# Outward shift of the neighbours and maximum shift of a host atom for a set of point defects in crystals that contain ruthenium

The outward shift of the neighbours and maximum shift of a host atom of 13 point defects in crystals that contain ruthenium are collected here. Each value is the result of a calculation with PBEsol in GPAW.

```
crystal   crystal structure                                                                 defect  mean outward shift of neighbours (Å)  max. shift of a host atom (Å)
Al4CuRu              P4/mmm                                    Cu-on-Ru antisite, cell of 24 atoms                                 0.004                          0.012
TiRu              CsCl type                                           Ti vacancy, cell of 31 atoms                                 0.018                          0.080
Fe7Ru                 Im-3m                                           Ru vacancy, cell of 31 atoms                                -0.105                          0.105
RuS2                   Pa-3                                     S-on-Ru antisite, cell of 24 atoms                                 0.133                          0.140
RuSi              CsCl type                                           Si vacancy, cell of 31 atoms                                 0.051                          0.084
NiRuGe4                R-3m                                           Ru vacancy, cell of 23 atoms                                -0.066                          0.143
Ru4Si3Ge                 R3                                           Ge vacancy, cell of 31 atoms                                -0.064                          0.130
FeRu2Sn             Heusler                                    Sn-on-Ru antisite, cell of 32 atoms                                 0.102                          0.138
Al8Cu3Ru               C222                             Cu vacancy (site 3 of 3), cell of 35 atoms                                -0.042                          0.060
TiRuTe         half-Heusler                                           Ti vacancy, cell of 23 atoms                                 0.047                          0.047
Ru4SiGe3                 R3                                    Ge-on-Si antisite, cell of 32 atoms                                 0.040                          0.052
RuO2               P4_2/mnm                                            O vacancy, cell of 23 atoms                                -0.013                          0.039
Al2Ru                I4/mmm  Ru vacancy, −0.5% biaxial strain in the (001) plane, cell of 26 atoms                                -0.028                          0.075
```

Sorted by outward shift of the neighbours, the crystals show no orderly pattern in their maximum shifts of a host atom.